### Computed lattice parameter c, volume per atom and lattice parameter b for crystals of space group Fmm2 that contain bromine

This table gives calculated values, not measured ones: the lattice parameter c, volume per atom and lattice parameter b of 7 crystals of space group Fmm2 that contain bromine, obtained with PBE in GPAW. Unlike the other columns, the mean atomic mass requires no calculation beyond the formula. The densities from PBE tend to be slightly low because the method usually gives slightly larger volumes than measured.

| crystal | c (Å) | mean atomic mass (u) | volume per atom (Å³) | b (Å) |
|---|---|---|---|---|
| Cs2Cu2IBr5 | 10.6567 | 91.9 | 34.8 | 11.44 |
| Cs2Au2Br3Cl3 | 10.8867 | 100.6 | 35.1 | 11.69 |
| Cs2Ag2IBr5 | 11.0564 | 100.8 | 36.8 | 11.54 |
| K2Au2I3Br3 | 11.7340 | 109.3 | 40.2 | 11.78 |
| Cs2SnI3Br3 | 11.7707 | 111.7 | 44.4 | 11.70 |
| Cs2Au2IBr5 | 11.3701 | 118.6 | 38.6 | 11.87 |
| Cs2Au2I3Br3 | 11.6957 | 128.0 | 41.1 | 12.00 |

In general, the volume per atom rises with the lattice parameter c, although not in every case. K2Au2I3Br3 departs from this tendency: its lattice parameter c is larger than that of Cs2Au2I3Br3 (11.7340 Å against 11.6957 Å), yet its volume per atom is smaller (40.2 Å³ against 41.1 Å³).

Replacing one element by the next heavier one in its group raises the volume per atom at each step: Cs2Cu2IBr5 34.8 Å³, Cs2Ag2IBr5 36.8 Å³, Cs2Au2IBr5 38.6 Å³. Cs2SnI3Br3 has the largest volume per atom in the table, at 44.4 Å³, and Cs2Cu2IBr5 the smallest, at 34.8 Å³.